# Density of states near the Fermi level and work function of films with (001) faces

All values in the table are calculated results: the density of states near the Fermi level and work function of 9 films with (001) faces, obtained with vdW-DF-C09 in SIESTA 5.4.2. We did not relax the structures in this step. They had already been relaxed with PBEsol.

\begin{tabular}{lrrrr}
\hline
crystal & crystal structure & film & DOS within 0.2 eV of the Fermi level (states/eV per atom) & work function (eV) \\
\hline
PdSb2(001) & Pa-3 & 9.7 Å & 0.4 & 4.3 \\
Co4Ru(001) & C2/m & 15.8 Å & 1.5 & 4.2 \\
HfGa2(001) & I4\_1/amd & 12.6 Å & 0.3 & 3.9 \\
NbB(001) & Cmcm & 4.7 Å & 0.4 & 3.6 \\
MnO(001) & rock salt & 4.3 Å & 0.4 & 3.0 \\
Ti2FeS4(001) & C2/m & 5.1 Å & 0.7 & 5.1 \\
RuO2(001) & rutile & 6.2 Å & 0.6 & 4.4 \\
Ir(001) & fcc & 3.8 Å & 1.8 & 5.3 \\
Fe(001) & fcc & 10.2 Å & 1.3 & 4.7 \\
\hline
\end{tabular}

In general, the work function and the density of states near the Fermi level go up together, although not in every case. HfGa2(001) and MnO(001) depart from this pattern. The work function is larger for HfGa2(001) (3.9 eV) than for MnO(001) (3.0 eV), yet the density of states near the Fermi level of HfGa2(001), at 0.3 states/eV per atom, is lower than the 0.4 states/eV per atom found for MnO(001). The same thing happens with Ti2FeS4(001) and Co4Ru(001). Even though Ti2FeS4(001) has the larger work function, at 5.1 eV versus 4.2 eV, its density of states near the Fermi level is lower: 0.7 states/eV per atom for Ti2FeS4(001) and 1.5 states/eV per atom for Co4Ru(001). Ir(001) comes out with the largest work function in the table, 5.3 eV, while MnO(001) has the smallest, 3.0 eV.